## Calculated values of minimum direct gap and mean nearest-neighbour distance for crystals of space group R-3m

I computed the minimum direct gap and mean nearest-neighbour distance of 10 crystals of space group R-3m at the PBE+D4 level with VASP, and the table below summarizes the values. The mean atomic mass follows from the formula alone and is not a result of the calculations.

| crystal | minimum direct gap (eV) | mean nearest-neighbour distance (Å) | mean atomic mass (u) |
|---|---|---|---|
| Bi2Te3 | 0.256 | 3.10 | 160.15 |
| MgI2 | 3.663 | 2.91 | 92.70 |
| Bi2Se3 | 0.149 | 2.90 | 130.97 |
| As2Se3 | 0.173 | 2.66 | 77.35 |
| Sr2HN | 1.790 | 2.64 | 47.56 |
| NaInO2 | 2.076 | 2.28 | 42.45 |
| Mg3ZnO4 | 3.296 | 2.11 | 25.29 |
| LiAlO2 | 6.568 | 1.96 | 16.48 |
| AgHF2 | 1.600 | 1.48 | 36.72 |
| NaHF2 | 7.063 | 1.44 | 15.50 |

Of the crystals in the table, NaHF2 has the largest minimum direct gap (7.063 eV) and Bi2Se3 the smallest (0.149 eV). The minimum direct gap and the mean atomic mass mostly move in opposite directions in this table: a larger minimum direct gap usually goes with a lower mean atomic mass. For MgI2 and AgHF2, the trend is reversed: MgI2 has the larger minimum direct gap of the two (3.663 eV and 1.600 eV), but the mean atomic mass of MgI2 (92.70 u) is higher than that of AgHF2 (36.72 u).